Calculations with Tersoff in LAMMPS 22 Jul 2025 gave the density and mean nearest-neighbour distance shown here. The set covers 9 crystals that contain carbon. Mean atomic mass is a property of the formula, not an output of the calculations.

<table>
<tr><th>crystal</th><th>structure</th><th>mean atomic mass (u)</th><th>density (g/cm³)</th><th>mean nearest-neighbour distance (Å)</th></tr>
<tr><td>SiC3</td><td>Cm</td><td>16.03</td><td>2.995</td><td>1.6417</td></tr>
<tr><td>Si2C3</td><td>I-4m2</td><td>18.44</td><td>3.241</td><td>1.8078</td></tr>
<tr><td>Si3C2</td><td>Cm</td><td>21.66</td><td>3.006</td><td>1.8304</td></tr>
<tr><td>Si3C</td><td>Imm2</td><td>24.07</td><td>2.754</td><td>1.9063</td></tr>
<tr><td>Si3C</td><td>Fmm2</td><td>24.07</td><td>2.570</td><td>1.9364</td></tr>
<tr><td>Si5C3</td><td>P-43m</td><td>22.06</td><td>2.939</td><td>1.9851</td></tr>
<tr><td>Si3C</td><td>P-4m2</td><td>24.07</td><td>2.788</td><td>2.0293</td></tr>
<tr><td>Si7C</td><td>R3</td><td>26.08</td><td>2.784</td><td>2.0708</td></tr>
<tr><td>Si9C</td><td>Cm</td><td>26.48</td><td>2.513</td><td>2.1681</td></tr>
</table>

In most cases, where the mean atomic mass is higher, the mean nearest-neighbour distance is larger. Si3C (Imm2) goes against this. Its mean atomic mass is higher than that of Si5C3 (24.07 u against 22.06 u). Yet its mean nearest-neighbour distance is smaller (1.9063 Å against 1.9851 Å). The mean nearest-neighbour distance is largest for Si9C and smallest for SiC3. The two values are 2.1681 Å and 1.6417 Å.